How crystals of space group P4/mmm compare in bulk modulus, heat capacity at 300 K and Young's modulus

Here we compare 11 crystals of space group P4/mmm by their bulk modulus, heat capacity at 300 K and Young's modulus. Every value comes from a PBEsol calculation in Quantum ESPRESSO.

```
crystal  bulk modulus (GPa)  isobaric heat capacity at 300 K (J/(K·mol of atoms))  Young's modulus (GPa)
TiNbC2                296.4                                                  18.0                 511.40
AlPt5P                247.7                                                  24.2                 228.02
ZrInN2                200.3                                                  21.7                 215.55
Al2NiRh               191.0                                                  23.0                 222.16
TiNbH4                170.3                                                   9.4                 153.60
HfTiH4                152.1                                                   9.6                  98.62
CaCdF4                 97.1                                                  22.9                  95.84
Y2SeS                  95.1                                                  24.2                 106.27
La2PS                  84.8                                                  23.9                 120.92
K4SeS                  19.4                                                  25.0                  24.37
K4TeSe                 16.2                                                  25.2                  20.11
```

Where the Young's modulus is higher, the bulk modulus tends to be higher too. Compare La2PS with HfTiH4. The Young's modulus is higher for La2PS, 120.92 GPa against 98.62 GPa, and still the bulk modulus of La2PS is lower: 84.8 GPa against 152.1 GPa. On average, the Young's modulus comes to 50.25 GPa for the 3 crystals that contain selenium and to 205.76 GPa for the rest. No crystal here has a Young's modulus above that of TiNbC2, 511.40 GPa, and none falls below that of K4TeSe, 20.11 GPa.